# Table of minimum optical phonon frequency, elastic constant C33 and maximum zone-centre phonon frequency without LO shift, crystals of space group P-6m2

This table holds calculated minimum optical phonon frequency, elastic constant C33 and maximum zone-centre phonon frequency without LO shift for 8 crystals of space group P-6m2. The method was PBEsol, and the program was the unnamed code. Mean atomic mass is a property of the formula, not an output of the calculations.

| crystal | mean atomic mass (u) | min. optical phonon at Γ (cm⁻¹) | C33 (GPa) | max. phonon at Γ, no LO shift (cm⁻¹) |
|---|---|---|---|---|
| Ag2AuPd | 129.78 | 44.66 | 244 | 196.6 |
| TaNbGe2 | 104.78 | 55.64 | 402 | 319.9 |
| InAg6Sn | 110.09 | 66.34 | 166 | 166.8 |
| Zr2Ta2VN5 | 66.53 | 76.15 | 766 | 621.5 |
| TaNb3N4 | 64.46 | 110.76 | 662 | 668.4 |
| Ta2NbCN2 | 82.47 | 122.90 | 839 | 691.2 |
| TaW2C3 | 97.44 | 127.18 | 911 | 723.4 |
| TiMo2CN2 | 46.63 | 190.52 | 835 | 692.3 |

A higher elastic constant C33 usually goes with a higher maximum zone-centre phonon frequency without LO shift in this table. Compare Zr2Ta2VN5 and TaNb3N4. Zr2Ta2VN5 has the higher elastic constant C33, 766 GPa against 662 GPa. Its maximum zone-centre phonon frequency without LO shift, 621.5 cm⁻¹, is still lower than the 668.4 cm⁻¹ of TaNb3N4.